### Calculated bulk modulus and entropy at 298 K for crystals of space group Cm

The table below lists the bulk modulus and entropy at 298 K of 10 crystals of space group Cm, which I calculated with PBEsol in Quantum ESPRESSO.

<table>
<tr><th>crystal</th><th>bulk modulus (GPa)</th><th>entropy at 298 K (J/(K·mol of atoms))</th></tr>
<tr><td>AlB3N4</td><td>306.99</td><td>5.8</td></tr>
<tr><td>AlBN2</td><td>261.93</td><td>7.8</td></tr>
<tr><td>B2PN</td><td>228.50</td><td>7.8</td></tr>
<tr><td>GaAlN2</td><td>196.16</td><td>13.5</td></tr>
<tr><td>ScGaN2</td><td>153.56</td><td>17.1</td></tr>
<tr><td>MgZnO2</td><td>132.19</td><td>19.0</td></tr>
<tr><td>GaInN2</td><td>157.68</td><td>19.9</td></tr>
<tr><td>Mg2TeSe</td><td>40.70</td><td>36.5</td></tr>
<tr><td>CdHgS2</td><td>60.47</td><td>40.3</td></tr>
<tr><td>Cd2TeSe</td><td>45.78</td><td>45.9</td></tr>
</table>

Crystals with a higher bulk modulus mostly had a lower entropy at 298 K. One exception was GaInN2: its bulk modulus was higher than that of ScGaN2 (157.68 GPa against 153.56 GPa), yet its entropy at 298 K was higher (19.9 J/(K·mol of atoms) against 17.1 J/(K·mol of atoms)). The 6 crystals that contain nitrogen had a mean entropy at 298 K of 12.0 J/(K·mol of atoms), against 35.4 J/(K·mol of atoms) for the rest.